# Calculated electron affinity, mean nearest-neighbour distance and minimum direct gap for single layers

Calculated electron affinity, mean nearest-neighbour distance and minimum direct gap of 9 single layers. Method PBE, program GPAW 26.7.0.

\begin{tabular}{lrrr}
\hline
crystal & electron affinity (eV) & mean nearest-neighbour distance (Å) & minimum direct gap (eV) \\
\hline
As & 3.82 & 2.494 & 0.9 \\
Cd2SnBr6 & 3.85 & 2.838 & 2.8 \\
AsI3 & 4.05 & 2.894 & 2.3 \\
PbBi2Te4 & 4.44 & 3.155 & 1.3 \\
HgI2 & 4.72 & 3.073 & 1.7 \\
InSbSe3 & 5.14 & 2.788 & 1.2 \\
Zr2SeS3 & 5.27 & 2.586 & 0.9 \\
GeSeS & 5.79 & 2.493 & 0.7 \\
Ga2S3 & 6.03 & 2.430 & 0.9 \\
\hline
\end{tabular}

The largest mean nearest-neighbour distance belongs to PbBi2Te4 at 3.155 Å, the smallest mean nearest-neighbour distance to Ga2S3 at 2.430 Å. Crystals with a larger mean nearest-neighbour distance mostly have a larger minimum direct gap. Against the trend, PbBi2Te4 has a larger mean nearest-neighbour distance than Cd2SnBr6, 3.155 Å against 2.838 Å, while its minimum direct gap of 1.3 eV is smaller than the 2.8 eV of Cd2SnBr6.